## Survey of crystals that contain indium: elastic constant C11 and effective hole mass

This table gives calculated elastic constant C11 and effective hole mass for 16 crystals that contain indium. The method is PBE, and the program is VASP. Unlike the other columns, the mean atomic mass comes from the chemical formula, not from the calculations.

| crystal | C11 (GPa) | mean atomic mass (u) | hole mass (mₑ) |
|---|---|---|---|
| ScAl2InO6 (P-3m1) | 294 | 30.97 | 1.598 |
| Sc2GaInO6 (R3) | 288 | 37.04 | 1.814 |
| Sc3In2N5 (I4/mmm) | 362 | 43.45 | 0.547 |
| YSc2InN4 (P4/mmm) | 340 | 43.71 | 0.366 |
| Li2LuInO4 (I-4m2) | 191 | 45.96 | 0.889 |
| AlGaIn2N4 (P3m1) | 241 | 47.80 | 0.245 |
| ZnAlInS4 (R3m) | 109 | 47.92 | 0.991 |
| YScInN3 (P-3m1) | 331 | 48.45 | 0.429 |
| AlIn2N3 (I-4m2) | 257 | 49.77 | 0.165 |
| YAlIn2N4 (P3m1) | 196 | 50.19 | 0.338 |
| YInN2 (I4_1/amd) | 241 | 57.94 | 0.652 |
| Al3In2As3P2 (R3m) | 117 | 59.73 | 0.205 |
| InP (wurtzite) | 104 | 72.90 | 0.126 |
| AlIn2As2P (I-4m2) | 107 | 72.91 | 0.089 |
| AlIn2As2P (P3m1) | 107 | 72.91 | 0.084 |
| In3I2Br (P-6m2) | 17 | 113.03 | 0.252 |

The elastic constant C11 ranges from 17 GPa for In3I2Br to 362 GPa for Sc3In2N5. The mean atomic mass and the elastic constant C11 tend to move in opposite directions: a higher mean atomic mass usually comes with a lower elastic constant C11. AlIn2N3 and Li2LuInO4 go against the tendency. With 49.77 u against 45.96 u, the mean atomic mass of AlIn2N3 is higher, while its elastic constant C11, 257 GPa, is higher than that of Li2LuInO4, 191 GPa. The 5 crystals that contain scandium have a mean elastic constant C11 of 323 GPa, the others one of 153 GPa. ZnAlInS4 and YScInN3 have nearly the same mean atomic mass, 47.92 u and 48.45 u, but clearly different elastic constants C11: 109 GPa and 331 GPa.